This table gives calculated density, volume per atom and band gap for 7 crystals that contain strontium. The method is r2SCAN+rVV10, and the calculations were done in the unnamed plane-wave code. The mean atomic mass is given for reference. It is derived from the formula, not computed.

| crystal | density (g/cm³) | volume per atom (Å³) | mean atomic mass (u) | band gap (eV) |
|---|---|---|---|---|
| SrRu2O6 (P-31m) | 5.33 | 13.364 | 43 | 0.00 |
| Sr2CuO3 (Immm) | 5.55 | 14.291 | 48 | 0.00 |
| SrLaNb2O6 (I-42m) | 6.47 | 13.050 | 51 | 0.00 |
| SrSnO2 (P4mm) | 5.83 | 16.968 | 60 | 1.38 |
| SrTa2O6 (P-31m) | 7.08 | 14.210 | 61 | 4.92 |
| SrPbO2 (P4mm) | 7.77 | 17.467 | 82 | 1.69 |
| SrPb3O4 (Pm) | 8.87 | 18.087 | 97 | 2.22 |

At one end of the density column stands SrPb3O4 with 8.87 g/cm³. At the other end stands SrRu2O6 with 5.33 g/cm³. There is a broad trend in the table. A higher density tends to go with a higher mean atomic mass, though not in every case.

Compare SrLaNb2O6 with SrSnO2. With 6.47 g/cm³ against 5.83 g/cm³, SrLaNb2O6 has the higher density. Its mean atomic mass, however, is lower, at 51 u against 60 u. Although the atoms of SrSnO2 are heavier than those of SrLaNb2O6, SrSnO2 is less dense. This is because its volume per atom, 16.968 Å³, is larger than that of SrLaNb2O6, 13.050 Å³.